The table lists the minimum direct gap and mean nearest-neighbour distance of 11 crystals of space group C2/m that contain oxygen, calculated with r2SCAN in VASP 6.6.1.

| crystal | minimum direct gap (eV) | mean nearest-neighbour distance (Å) |
|---|---|---|
| LiO | 3.4 | 1.732 |
| Sn2SO5 | 3.2 | 1.761 |
| HfSi2GeO8 | 4.1 | 1.822 |
| TiGe3O8 | 2.4 | 1.892 |
| Zn2GeSnO6 | 2.2 | 1.913 |
| Mg2GeSn2O8 | 2.5 | 1.940 |
| In4SiO8 | 1.9 | 1.965 |
| Sc2O3 | 4.5 | 2.039 |
| HfSn3O8 | 2.7 | 2.062 |
| Mg5ZnO6 | 4.7 | 2.095 |
| Ba2LaNbO6 | 3.7 | 2.181 |

Of all entries, Mg5ZnO6 shows the largest minimum direct gap (4.7 eV) and In4SiO8 the smallest minimum direct gap (1.9 eV). The mean nearest-neighbour distance and the minimum direct gap show no consistent connection here. Of the listed crystals, 4 contain tin. Their mean minimum direct gap is 2.7 eV, against 3.5 eV for the remainder.